### Electron affinity, ionisation energy and minimum direct gap of films with (100) faces

Using PBE as implemented in CP2K 2026.2, we computed the electron affinity, ionisation energy and minimum direct gap of 9 films with (100) faces, and the table shows them side by side. The atomic positions and cell shapes were taken from PBEsol relaxations done beforehand.

| crystal | crystal structure | film | electron affinity (eV) | ionisation energy (eV) | minimum direct gap (eV) |
|---|---|---|---|---|---|
| Sc5InN6(100) | C2/m | 14.3 Å | 3.3 | 3.45 | 0.16 |
| Ga3SbAs2(100) | I-4m2 | 8.2 Å | 4.0 | 4.63 | 0.67 |
| Pb5Se3S2(100) | I4/mmm | 4.3 Å | 3.2 | 4.72 | 1.68 |
| Ga3As2P(100) | Imm2 | 7.9 Å | 4.0 | 5.09 | 1.26 |
| Si5C(100) | Imm2 | 3.5 Å | 4.3 | 5.22 | 1.41 |
| Al3In2AsP4(100) | Imm2 | 4.0 Å | 3.8 | 5.93 | 2.10 |
| TiSiO4(100) | Pmn2_1 | 7.0 Å | 4.4 | 5.97 | 1.55 |
| TiO2(100) | rutile | 11.5 Å | 5.6 | 7.61 | 2.02 |
| GeO2(100) | P4_2/mnm | 11.1 Å | 6.6 | 8.47 | 1.89 |

Across the table, ionisation energies run from 3.45 eV for Sc5InN6(100) to 8.47 eV for GeO2(100). Sorting the table by ionisation energy reveals a broad trend: crystals with a higher ionisation energy mostly have a larger electron affinity too.

One pair that goes against it is Al3In2AsP4(100) and Ga3SbAs2(100). Although Al3In2AsP4(100) has the higher ionisation energy, 5.93 eV compared with 4.63 eV, its electron affinity of 3.8 eV is smaller than the 4.0 eV of Ga3SbAs2(100). Those that contain oxygen, 3 in all, reach a mean ionisation energy of 7.35 eV, while the remaining crystals average 4.84 eV.